The table below lists the defect formation energy and outward shift of the neighbours of 11 phosphorus vacancies, as calculated with MACE-MPA-0 in MACE.

| crystal | crystal structure | defect | defect formation energy (eV) | mean outward shift of neighbours (Å) |
|---|---|---|---|---|
| AlBP2 | Pm | P vacancy (site 4 of 6), cell of 23 atoms | 1.686 | 0.26 |
| In2AsP | R3m | P vacancy (site 2 of 2), cell of 31 atoms | 1.846 | -0.33 |
| Al2AsP | R3m | P vacancy, −1% biaxial strain in the (0001) plane, cell of 27 atoms | 3.572 | -0.30 |
| AlGaPN | R3m | P vacancy, cell of 27 atoms | 1.889 | -0.29 |
| AlGa2In2P5 | Cm | P vacancy (next to 1 Al, 2 Ga and 1 In), cell of 29 atoms | 2.611 | -0.29 |
| GaAlP2 | P3m1 | P vacancy (next to 1 Al and 3 Ga), cell of 35 atoms | 2.976 | -0.30 |
| GaP | wurtzite | P vacancy, cell of 35 atoms | 1.877 | -0.37 |
| Al2PN | P3m1 | P vacancy, cell of 35 atoms | 1.736 | -0.12 |
| AlGa2P3 | P3m1 | P vacancy (next to 3 Al and 1 Ga), cell of 23 atoms | 3.107 | -0.30 |
| Al4AsP3 | R3m | P vacancy (site 1 of 3), cell of 31 atoms | 3.578 | -0.27 |
| Ta2AsP | P-6m2 | P vacancy, cell of 35 atoms | 3.720 | 0.00 |

The outward shift of the neighbours ranges from -0.37 Å for the P vacancy in GaP to 0.26 Å for the P vacancy in AlBP2. Knowing the defect formation energy of a crystal in this table does not allow a reliable estimate of its outward shift of the neighbours. The 5 crystals that contain gallium have a mean outward shift of the neighbours of -0.31 Å, while the others have one of -0.13 Å.

The energies listed are for neutral defects, where atoms are exchanged with the pure elements.